**Computed ionisation energy and electron affinity for a set of sheets that contain tin**

Listed below are the ionisation energy and electron affinity of 10 sheets that contain tin, each computed at the LDA level with GPAW with local orbitals. All crystal structures had been relaxed with rev-vdW-DF2 before these calculations.

| crystal | form | ionisation energy (eV) | electron affinity (eV) |
|---|---|---|---|
| Sn2TeSe | 2 layers | 4.4 | 3.805 |
| SnSe | 2 layers | 4.5 | 3.813 |
| SnS | 2 layers | 4.7 | 3.455 |
| GeSnTeSe | 4 layers | 4.8 | 4.255 |
| Ge3SnSe4 | 2 layers | 4.9 | 4.014 |
| GeSnSe2 | 2 layers | 4.9 | 4.294 |
| GeSnS2 | single layer | 5.1 | 4.134 |
| GeSn3O4 | single layer | 5.4 | 2.830 |
| BaSn2PbF8 | single layer | 6.2 | 1.819 |
| SnPbBr4 | 2 layers | 6.4 | 4.353 |

The data gave no indication that the electron affinity and the ionisation energy were related.